**Computed maximum gap near the Fermi level and defect formation energy of point defects in crystals that contain scandium**

The maximum gap near the Fermi level and defect formation energy shown here were obtained from PBE calculations in Quantum ESPRESSO 7.5 for 9 point defects in crystals that contain scandium.

| crystal | crystal structure | defect | max. gap near the Fermi level (eV) | defect formation energy (eV) |
|---|---|---|---|---|
| YScSi2O7 | C2 | O vacancy (site 2 of 4), cell of 32 atoms | 2.829 | 5.9 |
| Sc7InN8 | C2/m | N vacancy (site 3 of 3), cell of 31 atoms | 0.448 | 2.6 |
| Sc2Al3InN6 | Amm2 | N vacancy (site 5 of 6), cell of 23 atoms | 0.771 | 2.6 |
| ScInO3 | P6_3/mmc | O interstitial, cell of 31 atoms | 2.096 | 1.4 |
| Sc6AlInN8 | P2/m | H interstitial, cell of 33 atoms | 0.539 | 1.0 |
| Y2Sc2InN5 | C2/m | Y-on-Sc antisite, cell of 30 atoms | 0.754 | 0.4 |
| Sc4Te3Se3 | – | Se-on-Te antisite (3-fold site), sheet, cell of 20 atoms | 0.839 | -0.8 |
| Sc2InN3 | Immm | Sc-on-In antisite, cell of 30 atoms | 1.065 | -4.7 |
| ScInCu2O4 | P-3m1 | Sc-on-In antisite, −1% biaxial strain in the (0001) plane, cell of 32 atoms | 0.997 | -4.8 |

The maximum gap near the Fermi level and the defect formation energy did not appear to be related in any clear way. The defect formation energy ranged from -4.8 eV for the Sc-on-In antisite in ScInCu2O4 to 5.9 eV for the O vacancy in YScSi2O7.

The defects had no charge, and the energies assumed that atoms were exchanged with the pure elements.